The following table gives the maximum atomic spin moment and band gap for 7 crystals of space group P-1. Every entry is the result of an r2SCAN calculation performed with the unnamed code.

| crystal | max. spin moment of an atom (μB) | band gap (eV) |
|---|---|---|
| MgMnW2O8 | 4.26 | 1.7 |
| Zn2CuAs2O8 | 0.69 | 1.6 |
| Li2CuW2O8 | 0.69 | 1.1 |
| Ba2LaRuO6 | 1.82 | 1.0 |
| Nb2Cu3O8 | 0.68 | 0.7 |
| TaNbV2Se8 | 1.86 | 0.0 |
| Ta2NbVSe8 | 2.07 | 0.0 |

I have separated the 3 crystals that contain niobium from the rest. Their mean band gap is 0.2 eV, against 1.4 eV for the others. For these crystals, band gap and maximum atomic spin moment seem to vary independently of one another.